Listed below are the work function and density of states near the Fermi level of 14 films that contain silicon. All values were calculated with RPBE using SIESTA. The crystal structures were relaxed with PBE before these calculations.

| crystal | crystal structure | film | work function (eV) | DOS within 0.2 eV of the Fermi level (states/eV per atom) |
|---|---|---|---|---|
| V2CoRuSi2(100) | Pmn2_1 | 5.5 Å | 4.33 | 1.12 |
| HfSi(100) | Pnma | 3.4 Å | 2.54 | 0.79 |
| WMoSi4(100) | C2/m | 4.1 Å | 4.49 | 0.76 |
| CaMnSi(100) | P4/nmm | 5.9 Å | 2.46 | 0.67 |
| NiPtSi(11-20) | P3m1 | 5.8 Å | 4.63 | 0.65 |
| NiSi(001) | Pnma | 5.6 Å | 4.09 | 0.64 |
| ZrTiSi2(010) | Pmc2_1 | 15.5 Å | 3.32 | 0.64 |
| CoNiSiGe(010) | P2_1/m | 8.1 Å | 4.26 | 0.61 |
| NbReSi(10-10) | P-62m | 17.8 Å | 4.03 | 0.57 |
| MnSi(001) | P2_13 | 9.0 Å | 3.95 | 0.56 |
| Ni2SiGe(010) | P2_1/m | 5.1 Å | 4.18 | 0.55 |
| HfTiSi4(110) | F222 | 4.3 Å | 3.26 | 0.45 |
| SiSn(100) | I-4m2 | 10.7 Å | 4.13 | 0.44 |
| PtSi(100) | Pnma | 8.5 Å | 4.76 | 0.35 |

Among the crystals listed, the work function is largest for PtSi(100) at 4.76 eV and smallest for CaMnSi(100) at 2.46 eV. No systematic connection between the density of states near the Fermi level and the work function can be made out from the values listed. Despite almost equal values of density of states near the Fermi level, 0.65 states/eV per atom for NiPtSi(11-20) and 0.64 states/eV per atom for ZrTiSi2(010), the work function is 4.63 eV for the one and 3.32 eV for the other.